Below are 7 crystals that contain scandium with their minimum direct gap and effective hole mass, each calculated in FLEUR using PBEsol. Structure relaxation precedes these calculations and uses PBE.

| crystal | structure | minimum direct gap (eV) | hole mass (mₑ) |
|---|---|---|---|
| Sc7InN8 | P2/m | 0.347 | 0.4 |
| Sc6AlInN8 | Pmmm | 0.463 | 0.4 |
| ScInN2 | P-3m1 | 1.092 | 0.4 |
| Sc2Ga2InN5 | R-3m | 1.371 | 0.7 |
| ScAlGaN3 | Imm2 | 1.986 | 0.5 |
| ScNbO4 | P-4m2 | 2.106 | 1.4 |
| Sc2O3 | P-3m1 | 3.824 | 0.8 |

Across the table, minimum direct gaps and effective hole masses mostly rise together. Compare ScAlGaN3 with Sc2Ga2InN5: the minimum direct gap of ScAlGaN3 is larger at 1.986 eV (against 1.371 eV), but its effective hole mass of 0.5 mₑ is smaller than the 0.7 mₑ of Sc2Ga2InN5. Of all entries, Sc7InN8 shows the smallest minimum direct gap, 0.347 eV, and Sc2O3 the largest minimum direct gap, 3.824 eV.